# Crystals of space group Pmn2_1: mean nearest-neighbour distance, shear modulus, density and Poisson's ratio

This table gives 11 crystals of space group Pmn2_1 with their mean nearest-neighbour distance, shear modulus, density and Poisson's ratio, calculated in SevenNet with SevenNet-l3i5.

| crystal | mean nearest-neighbour distance (Å) | shear modulus (GPa) | density (g/cm³) | Poisson's ratio |
|---|---|---|---|---|
| TiSiO4 | 1.834 | 129.93 | 4.14 | 0.2558 |
| SrSn2PbO6 | 2.184 | 67.43 | 7.50 | 0.2961 |
| MnFeCo2P2 | 2.219 | 59.68 | 7.28 | 0.3044 |
| LaAlNiSb | 2.686 | 27.21 | 6.40 | 0.3173 |
| SrRu2PbO6 | 2.116 | 51.88 | 7.77 | 0.3578 |
| ZnNiB | 2.094 | 50.63 | 6.85 | 0.3740 |
| Ir2SiGe | 2.474 | 46.76 | 13.39 | 0.3751 |
| InNi2Bi | 2.643 | 24.61 | 10.33 | 0.3845 |
| LuTaO4 | 1.942 | 21.89 | 5.45 | 0.4035 |
| PdPtGe2 | 2.508 | 24.76 | 11.03 | 0.4040 |
| InCuAgSn | 2.725 | 6.39 | 8.00 | 0.4477 |

InCuAgSn has the highest Poisson's ratio at 0.4477. TiSiO4 has the lowest Poisson's ratio at 0.2558. Poisson's ratio tends to be lower where shear modulus is higher. Compare ZnNiB and LaAlNiSb. ZnNiB has a higher shear modulus (50.63 GPa vs 27.21 GPa), but its Poisson's ratio is higher: 0.3740 vs 0.3173.